### Density and volume per atom of crystals of three elements from calculation

We calculated the density and volume per atom of 11 crystals of three elements with PET-OMat-S in UPET. The results are collected in the table. Mean atomic masses are obtained from the chemical formula, not from the calculations.

```
crystal   structure  density (g/cm³)  volume per atom (Å³)  mean atomic mass (u)
Ho2TeO2       P-3m1            8.600                  18.9                    98
GaBC          P-6m2            4.743                  10.8                    31
SiPbC2        P-4m2            7.638                  14.1                    65
Al4CuAg        Cmmm            4.309                  17.9                    47
TaNb5C6        Amm2            8.467                  11.7                    60
ZrTiO4      P-42_1m            4.735                  11.9                    34
InCuAg         P3m1            9.047                  17.5                    95
AlCo2Ni      I4/mmm            7.456                  11.3                    51
Hg3SeS2        P31m            7.296                  28.3                   124
MnCuSe2        R-3m            6.326                  18.1                    69
Mg3Zn5O8         Pm            4.440                  12.3                    33
```

The density and the mean atomic mass tend to rise together: a higher density usually comes with a higher mean atomic mass. The tendency fails for GaBC and Al4CuAg. Although GaBC has the higher density, 4.743 g/cm³ against 4.309 g/cm³, its mean atomic mass of 31 u is lower than the 47 u of Al4CuAg. Because its volume per atom of 17.9 Å³ exceeds the 10.8 Å³ of GaBC, Al4CuAg has the lower density, although its atoms are heavier on average. The same holds for TaNb5C6 relative to Hg3SeS2: the density is higher for TaNb5C6 (8.467 g/cm³ vs. 7.296 g/cm³), whereas the mean atomic mass is lower (60 u vs. 124 u). The volume per atom is 28.3 Å³ for Hg3SeS2 and 11.7 Å³ for TaNb5C6. This difference explains why Hg3SeS2 is the less dense crystal despite its heavier atoms. In this set, Al4CuAg has the lowest density, 4.309 g/cm³, and InCuAg the highest, 9.047 g/cm³. Ho2TeO2 and TaNb5C6 have almost the same density (8.600 g/cm³ and 8.467 g/cm³) but clearly different mean atomic mass (98 u and 60 u).